**Computed density of states near the Fermi level and defect formation energy across point defects in crystals that contain lithium**

Calculated density of states near the Fermi level and defect formation energy for 12 point defects in crystals that contain lithium (r2SCAN, VASP).

<table>
<tr><th>crystal</th><th>crystal structure</th><th>defect</th><th>DOS within 0.4 eV of the Fermi level (states/eV per atom)</th><th>defect formation energy (eV)</th></tr>
<tr><td>LiTi2O4</td><td>spinel</td><td>O vacancy, cell of 27 atoms</td><td>0.36</td><td>6.37</td></tr>
<tr><td>Li</td><td>bcc</td><td>H interstitial, cell of 55 atoms</td><td>0.44</td><td>-0.58</td></tr>
<tr><td>LiPd7</td><td>Fm-3m</td><td>Pd vacancy (next to 12 Pd), cell of 31 atoms</td><td>1.07</td><td>1.54</td></tr>
<tr><td>Li3Ag</td><td>Fm-3m</td><td>Li-on-Ag antisite, cell of 32 atoms</td><td>0.36</td><td>0.11</td></tr>
<tr><td>Li2AuGe</td><td>F-43m</td><td>Li-on-Au antisite, cell of 32 atoms</td><td>0.25</td><td>0.71</td></tr>
<tr><td>Li7Pb2</td><td>Cmmm</td><td>Li vacancy (site 1 of 6), cell of 35 atoms</td><td>0.18</td><td>0.25</td></tr>
<tr><td>Li3Sb</td><td>Cu3Au type</td><td>Li vacancy (site 2 of 2), cell of 31 atoms</td><td>0.38</td><td>0.95</td></tr>
<tr><td>Li2In2Ag</td><td>R3m</td><td>Li-on-In antisite (next to 4 Ag, 3 In and 7 Li), cell of 35 atoms</td><td>0.22</td><td>-0.22</td></tr>
<tr><td>Li2Ga2SiGe</td><td>P-4m2</td><td>Ge-on-Ga antisite, cell of 24 atoms</td><td>0.17</td><td>1.14</td></tr>
<tr><td>Li2Ga</td><td>Cmcm</td><td>Ga-on-Li antisite (8-fold site), cell of 36 atoms</td><td>0.20</td><td>-0.25</td></tr>
<tr><td>LiPd2Sn</td><td>Heusler</td><td>Pd vacancy, cell of 31 atoms</td><td>0.36</td><td>0.85</td></tr>
<tr><td>LiMg2Pt</td><td>Heusler</td><td>Pt vacancy, cell of 31 atoms</td><td>0.34</td><td>3.10</td></tr>
</table>

No clear trend links the density of states near the Fermi level to the defect formation energy here. The highest defect formation energy in the table is that of the O vacancy in LiTi2O4 (6.37 eV), the lowest that of the H interstitial in Li (-0.58 eV).